Calculated mean nearest-neighbour distance and band gap, sheets that contain aluminium

Here we collect mean nearest-neighbour distance and band gap of 7 sheets that contain aluminium, each value calculated with PBE+D3(BJ) using GPAW 26.7.0.

| crystal | form | mean nearest-neighbour distance (Å) | band gap (eV) |
|---|---|---|---|
| AlOF | 3 layers | 1.8579 | 5.58 |
| AlInO3 | parallel, O over O | 1.9804 | 0.00 |
| Al2CuS4 | single layer | 2.2557 | 0.00 |
| ZnAl2S4 | single layer | 2.2728 | 0.00 |
| Al2SeS | parallel, Se over a hollow | 2.3852 | 1.70 |
| NbAlAs2Br2 | 2 layers | 2.5274 | 0.19 |
| Al2GeI2 | parallel, I over I | 2.7414 | 0.00 |

We find no clear link between the band gap and the mean nearest-neighbour distance for these crystals. The mean nearest-neighbour distance is largest for Al2GeI2 (2.7414 Å) and smallest for AlOF (1.8579 Å).